# Effective electron mass, effective hole mass and band gap in a set of crystals that contain aluminium

For 8 crystals that contain aluminium, the table lists the effective electron mass, effective hole mass and band gap as computed with r2SCAN+D4. I ran all calculations in VASP 6.6.1. Before these calculations, I relaxed the crystal structures with a different method, PBEsol.

| crystal | structure | electron mass (mₑ) | hole mass (mₑ) | band gap (eV) |
|---|---|---|---|---|
| AlB2N3 | Imm2 | 0.40 | 0.736 | 3.58 |
| AlGa2N3 | Imm2 | 0.23 | 0.496 | 2.95 |
| InAlN2 | R3m | 0.16 | 0.425 | 1.27 |
| AlGa2BN4 | P-42m | 0.29 | 0.612 | 3.37 |
| AlGaIn2S6 | R3 | 0.14 | 0.671 | 1.56 |
| Al2Ga2AsP3 | Pm | 0.30 | 0.329 | 1.53 |
| Al4AsP3 | R3m | 0.33 | 0.420 | 1.60 |
| Al2GaInSb4 | Pmm2 | 0.14 | 0.133 | 0.79 |

- A larger effective electron mass mostly goes along with a larger band gap in this set.
- An exception is found for Al2Ga2AsP3 and AlGa2N3: the effective electron mass of Al2Ga2AsP3 is larger (0.30 mₑ against 0.23 mₑ), yet its band gap is smaller (1.53 eV against 2.95 eV).
- The tendency fails as well for Al4AsP3 against AlGa2BN4: the effective electron mass is larger for Al4AsP3 (0.33 mₑ vs. 0.29 mₑ), but the band gap of Al4AsP3 is smaller (1.60 eV vs. 3.37 eV).
- Among the crystals, 3 contain indium. Their mean effective electron mass is 0.15 mₑ, compared with 0.31 mₑ for the others.